Here we have 16 films that contain arsenic, and for each one the surface energy and mean nearest-neighbour distance were calculated with PET-OMAD-S, using UPET.

```
crystal          crystal structure    film  surface energy (J/m²)  mean nearest-neighbour distance (Å)
Al4GaAs2P3(100)               Imm2   7.9 Å                  0.877                                 2.36
Al2AsP(010)                     Cm   6.0 Å                  0.935                                 2.37
MgSiAs2(110)                 I-42d  10.5 Å                  0.679                                 2.39
LiAsSe2(010)                    Cc   5.4 Å                  0.147                                 2.44
AlGa2As3(010)                 Imm2  18.3 Å                  0.634                                 2.44
AlCdAsSe(11-20)                R3m   8.2 Å                  0.505                                 2.46
Al3GaSbAs3(010)                 Cm   8.1 Å                  0.677                                 2.46
MoAs2(100)                    C2/m   3.9 Å                  1.330                                 2.53
TaAs(100)                   I4_1md   3.5 Å                  1.972                                 2.53
Nb4As3P(010)                    Cm   6.8 Å                  2.104                                 2.53
GaIn4As5(11-20)                R3m   4.2 Å                  0.462                                 2.54
Ga3Sb2As(100)                I-4m2   8.4 Å                  0.529                                 2.54
CdAs(010)                     Pbca   3.9 Å                  0.429                                 2.56
BaRh2As2(101)               I4/mmm   7.7 Å                  0.900                                 2.56
SrPd2As2(100)               P4/nmm   4.5 Å                  0.704                                 2.57
AlIn2Sb2As(010)               Imm2  19.8 Å                  0.422                                 2.62
```

If you run down the column, AlIn2Sb2As(010) has the largest mean nearest-neighbour distance at 2.62 Å, and Al4GaAs2P3(100) has the smallest at 2.36 Å. As far as this table goes, the surface energy and the mean nearest-neighbour distance have no clear connection.